Crystals that contain silicon: calculated volume per atom and shear modulus

We calculated the volume per atom and shear modulus of 14 crystals that contain silicon with MACE-MPA-0, using MACE 0.3.16, and the results are collected in the table.

| crystal | volume per atom (Å³) | shear modulus (GPa) |
|---|---|---|
| W2Mo2Si5Ge3 (Pm) | 14.212 | 165 |
| WMoSi2Ge2 (Aem2) | 14.446 | 147 |
| MoSiGe (Pnma) | 15.000 | 120 |
| HfTiNb2Si8 (Amm2) | 15.121 | 94 |
| Nb3Co3Si2Ge (P-6) | 13.759 | 94 |
| ZrVSi2 (Pmc2_1) | 15.764 | 84 |
| ThHfSi2O8 (I-4m2) | 12.380 | 68 |
| NiPdSi2 (Pmn2_1) | 13.482 | 67 |
| Ni3Ru5Si2Ge2 (Pm) | 12.750 | 62 |
| Hf2TaNiSi4 (Pm) | 15.381 | 60 |
| CaLi2SiO4 (P3_121) | 11.146 | 53 |
| Pd6SiGe2 (P-62m) | 15.090 | 50 |
| NiPd3Pt2Si3 (Pm) | 14.014 | 50 |
| Si8GePb3 (Cm) | 25.046 | 24 |

The shear modulus spans from 24 GPa for Si8GePb3 up to 165 GPa for W2Mo2Si5Ge3. Between the volume per atom and the shear modulus there is no clear relation in this table.